## Results for crystals that contain iridium: density of states near the Fermi level and density

The table below lists the density of states near the Fermi level and density of 13 crystals that contain iridium, calculated with PBE in VASP 6.6.1. The mean atomic mass follows from the formula alone and was not calculated.

| crystal | DOS within 0.2 eV of the Fermi level (states/eV per atom) | density (g/cm³) | mean atomic mass (u) |
|---|---|---|---|
| Pt3IrSi4 (I4mm) | 0.2 | 12.68 | 111.22 |
| PdIrSi2 (Pmc2_1) | 0.2 | 9.96 | 88.70 |
| PdIrSi2 (P2_1/m) | 0.2 | 9.91 | 88.70 |
| AlIr (CsCl type) | 0.2 | 13.27 | 109.60 |
| NiIrRuSi6 (P3m1) | 0.4 | 6.50 | 57.83 |
| CaIrSi3 (I4mm) | 0.4 | 5.97 | 63.31 |
| Al4NiRhIr2 (P4mm) | 0.4 | 10.21 | 81.75 |
| IrBC (P6_3mc) | 0.4 | 8.73 | 71.68 |
| Ti2Cu3IrW2 (I4mm) | 0.7 | 12.03 | 105.78 |
| KInIr (half-Heusler) | 0.8 | 7.27 | 115.38 |
| NiCu2Ir (Pmm2) | 1.2 | 12.57 | 94.50 |
| PtIr (C2/m) | 1.3 | 21.36 | 193.65 |
| Ti3Ir (Pm-3n) | 1.4 | 8.86 | 83.96 |

At the upper end of the density values is PtIr with 21.36 g/cm³. At the lower end is CaIrSi3 with 5.97 g/cm³. Crystals with a higher density tend to have a higher mean atomic mass as well, although the trend is not strict. One departure from the trend: Al4NiRhIr2 has a higher density than KInIr (10.21 g/cm³ versus 7.27 g/cm³), while its mean atomic mass is lower (81.75 u versus 115.38 u). The lower density of KInIr follows entirely from the space its atoms occupy. Its volume per atom is 26.3 Å³, against 13.3 Å³ for Al4NiRhIr2, and this more than compensates for the higher mean atomic mass, density being mean atomic mass divided by volume per atom.